### Crystals of space group P-3m1: calculated density, volume per atom, band gap and formation energy

Calculated values of the density, volume per atom, band gap and formation energy are reported for 10 crystals of space group P-3m1. The unnamed code was used throughout, with r2SCAN+D3(BJ) as the method.

```
crystal     density (g/cm³)  volume per atom (Å³)  band gap (eV)  formation energy (eV/atom)
ScGaCu2O4              5.44                11.677           1.45                       -2.03
Hf3CN2                13.49                11.805           0.00                       -1.74
AlInCu2O4              5.95                11.621           1.06                       -1.70
TaNbS4                 5.80                19.194           0.00                       -1.28
Mg2Al2Se5              3.99                22.993           1.89                       -1.21
Zr2Te3Se               6.00                29.721           0.00                       -1.18
Nb3SnS8                4.33                20.913           0.00                       -1.02
AlInCu2S4              4.08                20.224           1.41                       -0.70
AlInCu2Se4             5.13                23.665           0.99                       -0.43
PtTeSe                 9.89                22.489           0.00                       -0.40
```

No monotonic trend in the band gap is observed down the group in the series AlInCu2O4 1.06 eV, AlInCu2S4 1.41 eV, AlInCu2Se4 0.99 eV. Crystals with a larger band gap tend to have a lower density. A deviation is observed for AlInCu2O4 compared with Nb3SnS8. Its band gap is larger (1.06 eV against 0.00 eV), but its density (5.95 g/cm³) is higher than that of Nb3SnS8 (4.33 g/cm³).